This table collects the lattice parameter a and formation energy of 9 crystals of space group C222_1 that contain antimony. Each value was calculated in UPET with PET-OMat-S.

```
crystal      a (Å)  formation energy (eV/atom)
ScGaSb2       4.22                     −0.4318
YGaSb2        4.32                     −0.5937
LaGaSb2       4.43                     −0.6948
Al3SbAsP      5.81                     −0.3771
Ga3SbAs2      5.92                     −0.2507
AlIn2B2Sb5    5.99                      0.2528
K4ZnSb2       6.24                     −0.4286
AlGa2In2Sb5   6.39                     −0.1169
AlIn2Sb3      6.50                     −0.1179
```

The largest lattice parameter a in the table belongs to AlIn2Sb3 (6.50 Å), the smallest to ScGaSb2 (4.22 Å). The lattice parameter a and the formation energy tend to rise together: where the lattice parameter a is larger, the formation energy is mostly higher too.

The comparison of LaGaSb2 with ScGaSb2 departs from the trend: the lattice parameter a is 4.43 Å for LaGaSb2 and 4.22 Å for ScGaSb2, but the formation energy is −0.6948 eV/atom and −0.4318 eV/atom, so LaGaSb2 has the lower value. The series ScGaSb2 4.22 Å, YGaSb2 4.32 Å, LaGaSb2 4.43 Å differs in only one element, taken from successive rows of the same group. The lattice parameter a rises at each step.